# Data brief: change in volume per atom and distance to the site's neighbours of point defects in crystals that contain aluminium

This brief covers 9 point defects in crystals that contain aluminium. For each, it gives change in volume per atom and distance to the site's neighbours. The values come from WC calculations run in Quantum ESPRESSO 7.5.

```
crystal	crystal structure	defect	change in volume (%)	mean distance to neighbours (Å)
LaAlO3	R-3c	25% Ni	0.7	1.937
MgAlGaO4	R3m	25% N	3.4	2.039
Al5GaAs6	P3m1	20% Si	-0.4	2.414
AlAs	wurtzite	25% Ge	2.1	2.478
HfAl2	cubic Laves	25% Au	0.3	2.614
Al3Ir	P6_3/mmc	25% Pt	0.5	2.687
NbAl6W	P4/mmm	8.33% Zn	-0.8	2.768
YAl3	Cu3Au type	25% Ca	0.4	3.001
Al2Cu	I4/mcm	25% Na	8.5	3.027
```

In this set, the distance to the site's neighbours does not follow the change in volume per atom in any clear way. Al2Cu with 25% Na has the largest distance to the site's neighbours in the table: 3.027 Å. LaAlO3 with 25% Ni has the smallest: 1.937 Å.